## Band gap and effective electron mass across crystals of three elements

Table entries give the band gap and effective electron mass for 11 crystals of three elements. These values come from revPBE calculations carried out in SIESTA. Before these calculations, all structures were relaxed with PBEsol. The column of mean atomic masses is derived from the formula, not from the calculations. Measured band gaps are usually larger than those calculated with revPBE.

| crystal | structure | mean atomic mass (u) | band gap (eV) | electron mass (mₑ) |
|---|---|---|---|---|
| Ge3Sn3N8 | R-3m | 49.01 | 0.580 | 0.131 |
| GaInP2 | R3m | 61.62 | 0.890 | 0.102 |
| Zr3HfO8 | Pmm2 | 48.35 | 4.128 | 0.812 |
| Zr3SiO8 | Pmm2 | 35.81 | 2.697 | 0.568 |
| Zr3GeO8 | Pmm2 | 39.52 | 2.156 | 0.498 |
| ZrHf3O8 | Pmm2 | 62.89 | 4.444 | 0.885 |
| Al5GaN6 | P3m1 | 24.06 | 3.654 | 0.307 |
| B2SbAs | R3m | 54.58 | 0.851 | 0.296 |
| ZrZnO3 | R3c | 40.92 | 4.096 | 0.529 |
| Zr3Si3N8 | R3 | 33.57 | 2.485 | 1.082 |
| RbCaI3 | Pnma | 101.25 | 3.658 | 0.774 |

Crystals with a larger effective electron mass tend to have a larger band gap as well. The tendency does not hold for Zr3Si3N8 and ZrZnO3. Of the two, Zr3Si3N8 has the larger effective electron mass, at 1.082 mₑ compared with 0.529 mₑ. Its band gap, however, is smaller: 2.485 eV compared with 4.096 eV. Among the 6 entries that contain zirconium, the mean effective electron mass is 0.729 mₑ. Among the other entries, it is 0.322 mₑ. The effective electron mass ranges from 0.102 mₑ for GaInP2 to 1.082 mₑ for Zr3Si3N8.